**A table of distance to the site's neighbours, change in volume per atom and substitution energy for rhenium-doped crystals**

For 12 rhenium-doped crystals, the table gives the distance to the site's neighbours, change in volume per atom and substitution energy. These are calculated values, obtained with r2SCAN in the unnamed plane-wave code.

```
crystal	crystal structure	defect	mean distance to neighbours (Å)	change in volume (%)	substitution energy (eV)
GaP	zinc blende	Re-doped, cell of 32 atoms	2.2925	-0.21	2.4
RuSi	P2_13	Re-doped, cell of 32 atoms	2.7027	0.34	0.9
Cu2ZnSnS4	I-4	Re-doped, cell of 32 atoms	2.2321	2.54	3.3
NbN	WC type	Re-doped, cell of 36 atoms	2.1928	-0.62	3.2
Si3N4	P31c	Re-doped, cell of 28 atoms	1.9539	3.12	5.8
SiC	P6_3mc	Re-doped, cell of 32 atoms	1.9965	2.19	4.9
BiFeO3	R3c	Re-doped, cell of 40 atoms	2.0058	0.92	1.6
CdAs2	I4_122	Re-doped, cell of 24 atoms	2.4581	-2.94	3.6
Mn2Al	I4/mmm	Re-doped, cell of 27 atoms	2.4792	1.75	-0.2
In2S3	R-3c	Re-doped, cell of 30 atoms	2.4086	-1.67	2.1
HfW2	cubic Laves	Re-doped, cell of 24 atoms	2.6662	-0.47	-0.6
Ni	fcc	Re-doped, cell of 27 atoms	2.4732	1.48	0.5
```

Of all the crystals listed, Re-doped Si3N4 has the highest substitution energy (5.8 eV) and Re-doped HfW2 the lowest (-0.6 eV). Crystals with a higher substitution energy mostly have a smaller distance to the site's neighbours, though the trend is not strict. The trend does not hold for Re-doped CdAs2 and Re-doped BiFeO3. With 3.6 eV against 1.6 eV, Re-doped CdAs2 has the higher substitution energy, and still its distance to the site's neighbours, at 2.4581 Å, is larger than that of Re-doped BiFeO3, at 2.0058 Å.